The table below gives the distance to the site's neighbours and substitution energy of 18 point defects in crystals that contain aluminium. All values were obtained from r2SCAN+rVV10 calculations carried out in the unnamed plane-wave code.

\begin{tabular}{lrrrr}
\hline
crystal & crystal structure & defect & mean distance to neighbours (Å) & substitution energy (eV) \\
\hline
ScAlGaInO6 & R3 & Si-doped, cell of 40 atoms & 1.83 & 3.29 \\
AlN & zinc blende & Ni-doped, cell of 54 atoms & 1.94 & 4.96 \\
GaAlN2 & P3m1 & Ge-doped, cell of 48 atoms & 2.22 & 6.99 \\
AlBP2 & C2/m & Ge-doped, cell of 48 atoms & 2.25 & 0.93 \\
Ti2AlN & P6\_3/mmc & P-doped, cell of 32 atoms & 2.25 & 3.71 \\
Al8SbAs7 & C2 & Zn-doped, cell of 32 atoms & 2.48 & 1.28 \\
Mn2Al & I4/mmm & Mg-doped, cell of 27 atoms & 2.50 & 2.02 \\
Al3Cu2 & P-3m1 & Ni-doped, cell of 30 atoms & 2.57 & -1.37 \\
AlCo2Si2 & P-3m1 & As-doped, cell of 45 atoms & 2.58 & 1.02 \\
Al3Co & P4/mmm & Zn-doped, cell of 32 atoms & 2.61 & 1.34 \\
Al4TeSeS2 & P3m1 & Zn-doped, cell of 32 atoms & 2.61 & 0.51 \\
Mg2AlAgTe4 & I-42m & Zn-doped, cell of 40 atoms & 2.63 & 1.27 \\
AlCuPt2 & P4/mmm & Ag-doped, cell of 32 atoms & 2.75 & 0.90 \\
Al2WMo5 & P-4m2 & Ti-doped, cell of 32 atoms & 2.87 & -0.68 \\
Li5Al4 & C2/m & Ge-doped, cell of 72 atoms & 2.92 & -0.40 \\
AlIn & P4/mmm & Zn-doped, cell of 32 atoms & 2.99 & 0.01 \\
Mg2AlIn & P2/m & Si-doped, cell of 32 atoms & 3.09 & 0.37 \\
CaAl2Ni3 & P6/mmm & Sr-doped, cell of 36 atoms & 3.19 & 0.52 \\
\hline
\end{tabular}

The largest distance to the site's neighbours in the table is that of Sr-doped CaAl2Ni3 (3.19 Å), and the smallest is that of Si-doped ScAlGaInO6 (1.83 Å). The distance to the site's neighbours broadly decreases as the substitution energy increases across the table. Sr-doped CaAl2Ni3 and Ni-doped Al3Cu2 depart from this pattern: with 0.52 eV against -1.37 eV, Sr-doped CaAl2Ni3 has the higher substitution energy, yet its distance to the site's neighbours of 3.19 Å is larger than the 2.57 Å found for Ni-doped Al3Cu2. The mean distance to the site's neighbours is 2.14 Å for the 3 crystals that contain nitrogen and 2.66 Å for those that do not.